The table brings together 9 crystals of space group Fm-3m that contain oxygen and their lattice parameter a, net spin moment per atom and degree of spin polarisation near the Fermi level, every figure the result of a calculation with LDA, run in Quantum ESPRESSO. Calculations of this type do not settle whether every crystal listed here can be made, and some of them are purely hypothetical.

```
crystal    a (Å)  net moment per atom (μB)  degree of spin polarisation (%)
La2AlFeO6   7.48                     0.100                            99.97
La2TiMnO6   7.61                     0.101                            96.34
La2TiVO6    7.69                     0.103                            19.49
Sr2HfFeO6   7.73                     0.200                           100.00
FeCoPb2O6   7.51                     0.502                            10.28
Ca2FeCoO6   7.32                     0.524                            56.79
Sr2FeCoO6   7.46                     0.537                            60.97
La2MnFeO6   7.56                     0.564                            55.09
Ba2FeCoO6   7.70                     0.603                            57.52
```

The lattice parameter a spans the range from 7.32 Å for Ca2FeCoO6 to 7.73 Å for Sr2HfFeO6. As far as this table goes, the lattice parameter a and the degree of spin polarisation near the Fermi level seem to be unrelated. Although La2TiVO6 and Ba2FeCoO6 barely differ in lattice parameter a (7.69 Å and 7.70 Å), their degree of spin polarisation near the Fermi level is clearly different (19.49 % and 57.52 %).